Listed below are 11 tin-doped crystals with their distance to the site's neighbours, substitution energy and change in volume per atom, all calculated with PBE in the unnamed code.

| crystal | crystal structure | defect | mean distance to neighbours (Å) | substitution energy (eV) | change in volume (%) |
|---|---|---|---|---|---|
| Al4SbAsP2 | Pm | Sn-doped, cell of 32 atoms | 2.621 | 2.051 | 1.487 |
| AlGa3P4 | Amm2 | Sn-doped, cell of 32 atoms | 2.570 | 1.756 | 1.961 |
| In4AsP3 | P-43m | Sn-doped, cell of 32 atoms | 2.773 | 1.527 | 2.211 |
| GaInN2 | R3m | Sn-doped, cell of 28 atoms | 2.145 | 1.305 | 2.739 |
| ScAlIn2N4 | P2/m | Sn-doped, −1% biaxial strain in the (001) plane, cell of 32 atoms | 2.228 | 0.944 | 0.663 |
| In2Te2S | Cm | Sn-doped, cell of 30 atoms | 2.849 | 0.873 | 0.191 |
| Sc4In3N7 | C2/m | Sn-doped, cell of 28 atoms | 2.256 | 0.787 | -0.187 |
| Al2Ga2InSb5 | R3m | Sn-doped, cell of 40 atoms | 2.670 | 0.728 | -0.119 |
| HfNbAl6 | C2/m | Sn-doped, cell of 24 atoms | 2.957 | 0.513 | 1.539 |
| Na3SbSeS3 | R3m | Sn-doped, cell of 32 atoms | 2.453 | 0.337 | -1.119 |
| Ag3SbS3 | R3c | Sn-doped, cell of 42 atoms | 2.581 | 0.104 | -1.032 |

As a rule, though not always, the entries with a larger change in volume per atom also show a higher substitution energy. Consider Sn-doped GaInN2 and Sn-doped Al4SbAsP2. Although the change in volume per atom of Sn-doped GaInN2 is larger (2.739 % against 1.487 %), its substitution energy is lower: 1.305 eV against 2.051 eV. Sn-doped HfNbAl6 is another exception: its change in volume per atom is larger than that of Sn-doped In2Te2S (1.539 % vs. 0.191 %), yet its substitution energy is lower (0.513 eV vs. 0.873 eV). At 2.051 eV, the substitution energy of Sn-doped Al4SbAsP2 is the highest listed. Sn-doped Ag3SbS3 sits at the other end with 0.104 eV. Energies refer to neutral defects and to atoms exchanged with the pure elements.